### Calculated density and volume per atom of crystals that contain oxygen

We calculate the density and volume per atom of 15 crystals that contain oxygen with PBE, using VASP, and collect the values in the table below. The mean atomic mass column derives from the formula of each crystal, not from the calculations. PBE typically overestimates volumes slightly, and the densities are correspondingly slightly low.

```
crystal            density (g/cm³)  volume per atom (Å³)  mean atomic mass (u)
Mg2O5 (P-6m2)                  2.6                 11.59                    18
Mg5O (P-6m2)                   2.1                 18.26                    23
MgBe2SeO2 (P-6m2)              3.2                 13.06                    26
Si5O (P-6m2)                   3.4                 12.88                    26
ZrSiO4 (I4_1/amd)              4.5                 11.19                    31
CdO5 (F-43m)                   5.2                 10.22                    32
Na2Pd2O3 (P6/mmm)              5.5                 13.31                    44
PrScO3 (Pnma)                  5.8                 13.38                    47
Zn5O3 (P-6m2)                  4.9                 15.92                    47
K2SmReO6 (Fm-3m)               5.6                 15.05                    51
ZnBe2Te2O (P-3m1)              4.7                 20.79                    59
Ga2InO (P4/mmm)                4.7                 23.87                    68
Bi2TeO4 (I4mm)                 7.9                 18.27                    87
Ho2O (Fmmm)                    9.1                 20.97                   115
La2Hf2O (P4/mmm)               9.7                 22.22                   130
```

The volume per atom ranges from 10.22 Å³ for CdO5 to 23.87 Å³ for Ga2InO. Crystals with a higher mean atomic mass mostly have a larger volume per atom as well. CdO5 departs from this tendency: its mean atomic mass is higher than that of Mg5O (32 u against 23 u), yet its volume per atom is smaller (10.22 Å³ against 18.26 Å³). The comparison of Ho2O with Ga2InO gives another counterexample. Although Ho2O has the higher mean atomic mass of the two (115 u against 68 u), its volume per atom is smaller than that of Ga2InO, at 20.97 Å³ against 23.87 Å³.